Table of density, formation energy and volume per atom for crystals that contain lead

The table lists density, formation energy and volume per atom for 17 crystals that contain lead, calculated with MACE-MPA-0+D3(BJ) in MACE.

| crystal | structure | density (g/cm³) | formation energy (eV/atom) | volume per atom (Å³) |
|---|---|---|---|---|
| HfPbO3 | Amm2 | 10.024 | −2.79 | 14.369 |
| ZrHf2Pb3O9 | Amm2 | 9.230 | −2.74 | 14.558 |
| BaHf2PbO6 | P4/mmm | 9.194 | −3.19 | 14.403 |
| ScTaPb2O6 | Fm-3m | 8.980 | −2.57 | 13.615 |
| HfTi2Pb3O9 | P4/mmm | 8.870 | −2.58 | 12.978 |
| TiPbBi2O6 | R3 | 8.440 | −1.90 | 15.130 |
| PbGeO3 | R32 | 8.339 | −1.42 | 13.056 |
| ZrSnPb2O6 | R3m | 8.254 | −2.15 | 14.491 |
| Zr2TiPb3O9 | P3m1 | 7.785 | −2.59 | 14.162 |
| Ba2SnPbO6 | Fm-3m | 7.597 | −2.19 | 15.224 |
| BaTi2PbO6 | Fm-3m | 7.068 | −2.92 | 12.598 |
| CaPbO3 | R-3 | 6.763 | −2.03 | 14.499 |
| SrTi2PbO6 | P4/mmm | 6.626 | −2.95 | 12.194 |
| SiPbAsP | R3m | 5.373 | 0.10 | 26.359 |
| Na2ZnPbO4 | C222_1 | 5.012 | −1.45 | 15.843 |
| CsRbPb2I6 | P4/mmm | 4.614 | −1.25 | 50.177 |
| CsRbPb2Cl6 | P4/mmm | 3.856 | −1.69 | 36.412 |

The highest formation energy belongs to SiPbAsP (0.10 eV/atom), the lowest formation energy to BaHf2PbO6 (−3.19 eV/atom). Crystals with a higher formation energy mostly have a larger volume per atom, with some exceptions.

One exception: the formation energy of PbGeO3 is higher than that of ZrHf2Pb3O9, −1.42 eV/atom against −2.74 eV/atom, yet its volume per atom, 13.056 Å³, is smaller than 14.558 Å³. For the 14 crystals that contain oxygen, mean formation energy is −2.39 eV/atom. For all others it is −0.95 eV/atom.